### Calculated minimum optical phonon frequency, elastic constant C12, elastic constant C13 and shear modulus for crystals of three elements

Below are 13 crystals of three elements, each with its minimum optical phonon frequency, elastic constant C12, elastic constant C13 and shear modulus as calculated with PET-MAD-S 1.6+D3(BJ) in UPET.

| crystal | min. optical phonon at Γ (cm⁻¹) | C12 (GPa) | C13 (GPa) | shear modulus (GPa) |
|---|---|---|---|---|
| KSbS2 (R-3m) | 23 | 22.50 | 26.9 | 26 |
| Al2InSb3 (I-4m2) | 45 | 22.87 | 39.0 | 24 |
| Mg3Te2S (I-4m2) | 53 | 22.99 | 36.0 | 16 |
| Zn3Te2Se (I-4m2) | 58 | 23.05 | 41.8 | 27 |
| In2SeS (P-3m1) | 20 | 26.88 | 13.9 | 16 |
| AlIn4Sb5 (R3m) | 27 | 31.14 | 26.6 | 22 |
| Zn2PBr (P3m1) | 54 | 42.29 | 11.3 | 18 |
| Cd7Se2S5 (R3m) | 19 | 49.36 | 43.5 | 14 |
| GaAlP2 (P3m1) | 96 | 54.80 | 36.8 | 49 |
| Al2PN (R3m) | 167 | 61.01 | 75.6 | 68 |
| Ru4SiGe3 (R3) | 111 | 111.42 | 92.6 | 71 |
| ZnGeN2 (R-3m) | 108 | 153.36 | 90.7 | 111 |
| ZnMoN2 (P6_3/mmc) | 78 | 181.09 | 146.2 | 136 |

The minimum optical phonon frequency ranges from 19 cm⁻¹ for Cd7Se2S5 up to 167 cm⁻¹ for Al2PN. Crystals with a higher shear modulus mostly have a higher minimum optical phonon frequency too.

Compare KSbS2 and Mg3Te2S. The shear modulus of KSbS2 is higher, 26 GPa against 16 GPa, but its minimum optical phonon frequency is lower: 23 cm⁻¹ against 53 cm⁻¹. ZnMoN2 and Al2PN also break the tendency. ZnMoN2 has the higher shear modulus of the two, 136 GPa against 68 GPa, while its minimum optical phonon frequency of 78 cm⁻¹ is lower than the 167 cm⁻¹ of Al2PN. Of the crystals here, 3 contain nitrogen. The minimum optical phonon frequency averages 118 cm⁻¹ among them and 51 cm⁻¹ among the rest.